Each of the 11 crystals of space group P3m1 that contain nitrogen in the table was calculated with PET-OMat-S using UPET, and the columns give their elastic constant C11 and volume per atom.

```
crystal     C11 (GPa)  volume per atom (Å³)
Ta2Mo4CN5      507.77                 10.44
NbW3CN3        604.14                 10.65
NbW2C2N        656.26                 10.80
CdGeSbN         99.89                 22.91
Y3Al2GaN6      183.52                 14.64
B2AsN          229.49                  9.92
NbVN2          244.81                 12.18
La2AsN          54.03                 29.46
Ti2CrMo5N8     518.20                  9.77
AlIn5As3N3     108.04                 21.30
AlGa2SbN2      166.32                 17.97
```

The elastic constant C11 ranges from 54.03 GPa for La2AsN to 656.26 GPa for NbW2C2N. If the crystals are compared in pairs, the one with the higher elastic constant C11 mostly has the smaller volume per atom. NbW2C2N and B2AsN go against this trend. NbW2C2N has the higher elastic constant C11 of the two (656.26 GPa against 229.49 GPa), yet its volume per atom, 10.80 Å³, is larger than that of B2AsN, 9.92 Å³. Among the entries, 3 crystals contain carbon. Their elastic constant C11 averages 589.39 GPa, while the others average 200.54 GPa.